We calculate the mean nearest-neighbour distance, ionisation energy, electron affinity and minimum direct gap of 13 films that contain phosphorus with PBEsol in Quantum ESPRESSO and collect the values in the table below.

| crystal | crystal structure | film | mean nearest-neighbour distance (Å) | ionisation energy (eV) | electron affinity (eV) | minimum direct gap (eV) |
|---|---|---|---|---|---|---|
| BP(110) | zinc blende | 6.4 Å | 1.91 | 5.764 | 5.23 | 1.5 |
| AlGa3As2P2(010) | Cm | 5.9 Å | 2.37 | 5.287 | 5.04 | 0.4 |
| GaIn4P5(100) | Imm2 | 6.1 Å | 2.46 | 5.251 | 4.72 | 0.7 |
| In2AsP(11-20) | R3m | 6.3 Å | 2.57 | 5.045 | 4.62 | 0.8 |
| GaP(110) | zinc blende | 11.5 Å | 2.34 | 5.311 | 4.31 | 1.6 |
| AlP(0001) | R-3m | 6.6 Å | 2.25 | 5.636 | 4.14 | 1.8 |
| In3As2P(11-20) | P3m1 | 8.5 Å | 2.57 | 5.014 | 4.05 | 1.0 |
| Al3Sb2P(100) | Cmc2_1 | 12.5 Å | 2.47 | 5.157 | 4.00 | 1.3 |
| InP(110) | – | 8 Å, P at the surface | 2.52 | 5.226 | 3.97 | 1.3 |
| GaIn4AsP4(010) | Cm | 4.1 Å | 2.43 | 5.373 | 3.72 | 1.6 |
| NaLaCd4P4(100) | P2/m | 14.0 Å | 2.63 | 4.326 | 3.42 | 0.9 |
| AlPS4(100) | I-4 | 5.5 Å | 2.09 | 6.134 | 3.36 | 2.8 |
| Ga2PN(11-20) | R3m | 3.5 Å | 1.96 | 5.743 | 3.36 | 2.5 |

The minimum direct gap ranges from 0.4 eV for AlGa3As2P2(010) to 2.8 eV for AlPS4(100). A higher ionisation energy tends to go with a larger minimum direct gap. AlGa3As2P2(010) and In3As2P(11-20) go against this tendency: AlGa3As2P2(010) has the higher ionisation energy (5.287 eV against 5.014 eV), yet its minimum direct gap is smaller (0.4 eV against 1.0 eV). The tendency fails again for BP(110) against AlP(0001). With 5.764 eV, BP(110) has a higher ionisation energy than AlP(0001) with 5.636 eV, while its minimum direct gap, 1.5 eV, is smaller than the 1.8 eV of AlP(0001). We split the table: the 4 crystals that contain arsenic average 1.0 eV in minimum direct gap, the others 1.6 eV.